Minimum direct gap and electron affinity for a set of films with (10-10) faces

For 7 films with (10-10) faces, we calculated the minimum direct gap and electron affinity with HSE06@PBE, using GPAW. The results are collected in the table. Note the two steps: the structures were relaxed with LDA, and the properties were calculated afterwards with a different method.

```
crystal        crystal structure             film  minimum direct gap (eV)  electron affinity (eV)
GaInO3(10-10)           P6_3/mmc           11.4 Å                     2.86                     4.4
InP(10-10)              wurtzite           14.3 Å                     1.71                     3.8
GaP(10-10)              wurtzite           13.2 Å                     2.21                     3.6
AlP(10-10)              wurtzite           16.6 Å                     2.70                     3.6
AlN(10-10)              wurtzite           16.1 Å                     4.18                     2.5
SiC(10-10)                P6_3mc  8.0 Å, H-capped                     3.78                     1.9
K2BrCl(10-10)               R-3m            3.8 Å                     4.44                     1.9
```

Crystals with a larger electron affinity tend to have a smaller minimum direct gap. GaInO3(10-10) and GaP(10-10) go against this tendency. The electron affinity is 4.4 eV for GaInO3(10-10) and 3.6 eV for GaP(10-10), so it is larger for GaInO3(10-10), but the minimum direct gap of GaInO3(10-10) is larger: 2.86 eV compared with 2.21 eV.